Calculated elastic constant C33, minimum optical phonon frequency and elastic constant C13 in crystals of space group P3m1

Calculations with PET-OMat-S in UPET gave elastic constant C33, minimum optical phonon frequency and elastic constant C13 for 19 crystals of space group P3m1. The table collects the results.

```
crystal       C33 (GPa)  min. optical phonon at Γ (cm⁻¹)  C13 (GPa)
MnZnPI             39.2                             32.9     −10.10
MgCdAsCl           41.2                             25.1      16.26
AlGaBiSb           85.1                             35.7      19.00
Al3Ga3SbN5         80.7                             17.5      27.42
LaZnAuBi2          51.1                             43.9      28.46
GaAlP2            172.7                             87.5      34.48
Si3Ge5Pb3C         95.9                             22.9      35.83
GaIn2As2N         134.7                             18.1      38.57
Si5Ge3PbC3        212.2                             43.4      54.40
MgAl2GeC          109.2                            154.6      55.13
TiAl3Cu           171.0                            126.0      59.64
Ag2AuSn           128.6                             39.0      61.73
Sc2CS             121.0                            102.2      62.36
InAg2Au           126.7                             47.6      73.18
Co10NiPd          316.9                             38.1      77.18
Ni2Cu3Au4Sn3       69.5                             21.6      81.04
Mn3PtRu2Sb3       135.9                             27.9      86.92
NiCuRu            335.7                            108.4     112.81
ZrHfTi2Cr8        271.2                            111.8     139.41
```

- The elastic constant C33 ranges from 39.2 GPa for MnZnPI to 335.7 GPa for NiCuRu.
- Where the elastic constant C33 is higher, the elastic constant C13 is usually higher too.
- One exception is GaAlP2. Its elastic constant C33 of 172.7 GPa exceeds the 69.5 GPa of Ni2Cu3Au4Sn3. Its elastic constant C13, 34.48 GPa, is nevertheless lower than the 81.04 GPa of Ni2Cu3Au4Sn3.
- Si5Ge3PbC3 and InAg2Au form another exception. Si5Ge3PbC3 has the higher elastic constant C33 of the two, at 212.2 GPa against 126.7 GPa. Its elastic constant C13, however, is lower than that of InAg2Au, at 54.40 GPa against 73.18 GPa.
- In the table, 3 crystals contain nickel. Their mean elastic constant C33 is 240.7 GPa, against 123.5 GPa for the rest.

These results say nothing about whether each crystal can be synthesized. Some of the crystals exist only on paper.